Computed density, maximum atomic spin moment and mean nearest-neighbour distance of selected crystals that contain iron

The following entries cover 14 crystals that contain iron. Their density, maximum atomic spin moment and mean nearest-neighbour distance are calculated values, obtained with PBE in VASP 6.6.1.

```
crystal,structure,density (g/cm³),max. spin moment of an atom (μB),mean nearest-neighbour distance (Å)
Na2LiFeF6,P-3m1,2.8,4.13,2.05
Sc2TiFeO6,Amm2,2.9,3.44,1.88
ZnFe5O8,F-43m,5.2,3.81,1.96
Ca2TaFeO6,I4/m,5.7,4.00,2.08
KTaFeBiO6,P4mm,5.9,3.67,2.08
FeNiO2,P2/m,6.3,3.55,2.09
LiFe3Co3Si2Ge2,R3m,6.9,1.82,2.38
Ta2Fe4O9,P-3c1,7.2,3.60,2.00
Fe2N,Pbcn,7.4,1.53,1.87
MnFe2Co9,P4/mmm,8.7,2.59,2.50
FeCo2SnC,P4/mmm,8.8,1.27,2.08
Fe3Mo3Ge2,Pmmm,9.0,2.33,2.62
Mn3Fe4Pt,P4/mmm,10.0,2.23,2.46
Fe2Re,P6_3/mmc,14.0,1.36,2.43
```

In this table the largest maximum atomic spin moment belongs to Na2LiFeF6 (4.13 μB) and the smallest to FeCo2SnC (1.27 μB). On the whole, the maximum atomic spin moment is smaller where the density is higher. The tendency does not hold for KTaFeBiO6 and Sc2TiFeO6. With a density of 5.9 g/cm³, KTaFeBiO6 exceeds Sc2TiFeO6 (2.9 g/cm³), while its maximum atomic spin moment of 3.67 μB is larger than the 3.44 μB of Sc2TiFeO6. A further exception is found in MnFe2Co9 and LiFe3Co3Si2Ge2. Although the density of MnFe2Co9 is higher, at 8.7 g/cm³ compared with 6.9 g/cm³, its maximum atomic spin moment (2.59 μB) is larger than that of LiFe3Co3Si2Ge2 (1.82 μB). Averaged over the 6 crystals that contain oxygen, the maximum atomic spin moment is 3.68 μB. The remaining crystals average 2.16 μB. With a density of 8.7 g/cm³, MnFe2Co9 nearly matches FeCo2SnC (8.8 g/cm³). Its maximum atomic spin moment of 2.59 μB, however, is clearly different from the 1.27 μB of FeCo2SnC.